### Calculated ionisation energy, net spin moment per atom and electron affinity for films with (100) faces

Below are ionisation energy, net spin moment per atom and electron affinity of 10 films with (100) faces. All values were calculated with PBEsol in VASP.

| crystal | crystal structure | film | ionisation energy (eV) | net moment per atom (μB) | electron affinity (eV) |
|---|---|---|---|---|---|
| MgFeF4(100) | Cmmm | 6.7 Å | 5.68 | 0.667 | 5.53 |
| BaY2NiO5(100) | Immm | 3.7 Å | 3.58 | 0.222 | 2.60 |
| GdGa2InO6(100) | – | 13 Å, Gd at the surface | 5.93 | 0.700 | 4.26 |
| CaMnO3(100) | Pnma | 10.6 Å | 5.48 | 0.600 | 5.13 |
| Li2VAlO4(100) | – | 10 Å, V at the surface | 2.49 | 0.250 | 2.45 |
| LiCoPO4(100) | I-4 | 9.5 Å | 5.66 | 0.429 | 5.28 |
| CoF2(100) | rutile | 4.6 Å | 5.85 | 1.000 | 5.55 |
| TaCrO4(100) | Pmn2_1 | 4.5 Å | 5.37 | 0.500 | 5.23 |
| MnSeO3(100) | Pnma | 12.0 Å | 5.20 | 1.000 | 4.51 |
| ThCo2As2(100) | P4/nmm | 4.1 Å | 4.05 | 0.000 | 3.92 |

On the whole, net spin moment per atom follows ionisation energy: the higher the ionisation energy, the larger the net spin moment per atom, with exceptions. LiCoPO4(100) and MnSeO3(100) go against this: LiCoPO4(100) has the higher ionisation energy (5.66 eV against 5.20 eV) but the smaller net spin moment per atom (0.429 μB against 1.000 μB).